## Calculated volume per atom and formation energy for crystals of space group R-3m

The table lists the volume per atom and formation energy of 14 crystals of space group R-3m, calculated with MACE-MPA-0+D3(BJ) in MACE. The column for mean atomic mass followed from the composition alone and did not depend on the calculations.

| crystal | volume per atom (Å³) | formation energy (eV/atom) | mean atomic mass (u) |
|---|---|---|---|
| MgZn3O4 | 9.80 | -1.85 | 35.6 |
| Rb2CdSeSO6 | 17.02 | -1.62 | 44.6 |
| Ga3InCd2O8 | 12.23 | -1.80 | 48.3 |
| Zr3HfO8 | 11.12 | -3.58 | 48.3 |
| K2Sn2O3 | 21.88 | -1.63 | 51.9 |
| InCuO2 | 14.04 | -1.27 | 52.6 |
| YCuS2 | 25.07 | -1.33 | 54.1 |
| Rb2Sn2O3 | 23.82 | -1.61 | 65.2 |
| TaCuN2 | 12.47 | -0.62 | 68.1 |
| AlGaAu2O4 | 11.74 | -1.68 | 69.3 |
| NaTlS2 | 21.78 | -0.65 | 72.9 |
| NaBiS2 | 23.22 | -0.90 | 74.0 |
| KBiS2 | 26.63 | -0.95 | 78.0 |
| CsICl2 | 35.71 | -1.45 | 82.7 |

A higher mean atomic mass was, as a rule, accompanied by a higher formation energy. One deviation concerned CsICl2 and TaCuN2. Although CsICl2 had the higher mean atomic mass, with 82.7 u against 68.1 u, its formation energy (-1.45 eV/atom) was lower than that of TaCuN2 (-0.62 eV/atom).